Table of point defects in crystals that contain tantalum with distance to the site's neighbours and change in volume per atom

Here are 9 point defects in crystals that contain tantalum with their distance to the site's neighbours and change in volume per atom. These values come from rev-vdW-DF2 calculations run in VASP 6.6.1.

\begin{tabular}{lrrrr}
\hline
crystal & crystal structure & defect & mean distance to neighbours (Å) & change in volume (\%) \\
\hline
TaMo3Se4S4 & P3m1 & 25\% As & 2.6077 & -1.3 \\
TaTeS & P-6m2 & 25\% Nb & 2.7967 & 0.1 \\
TaMoSe4 & P-3m1 & 12.5\% Bi & 3.0850 & 2.0 \\
HfTaSe4 & P-3m1 & As-doped, cell of 24 atoms & 2.6492 & -1.0 \\
HfTaTe4 & P2/m & Bi-doped, cell of 24 atoms & 2.9487 & -0.2 \\
TaMo3S8 & P-6m2 & 4.17\% N & 2.0252 & -0.5 \\
TaMoTe3S & P3m1 & 8.33\% Bi & 2.9009 & -0.2 \\
TaMo3Se8 & P-6m2 & 12.5\% Bi & 2.9890 & 2.5 \\
TaWTe4 & P-6m2 & 25\% Br, −3\% biaxial strain in the (0001) plane & 2.7200 & -1.9 \\
\hline
\end{tabular}

Of all the entries, TaMo3S8 with 4.17% N has the smallest distance to the site's neighbours (2.0252 Å), while TaMoSe4 with 12.5% Bi has the largest (3.0850 Å). Looking down the columns, crystals with a larger distance to the site's neighbours usually also show a larger change in volume per atom. For TaWTe4 with 25% Br and TaMo3S8 with 4.17% N, the distance to the site's neighbours is 2.7200 Å and 2.0252 Å, and the change in volume per atom is -1.9 % and -0.5 %. Here the crystal with the larger distance to the site's neighbours has the smaller change in volume per atom, against the tendency. Bi-doped HfTaTe4 and TaMo3Se8 with 12.5% Bi have nearly the same distance to the site's neighbours (2.9487 Å and 2.9890 Å), but their change in volume per atom differs clearly: -0.2 % against 2.5 %.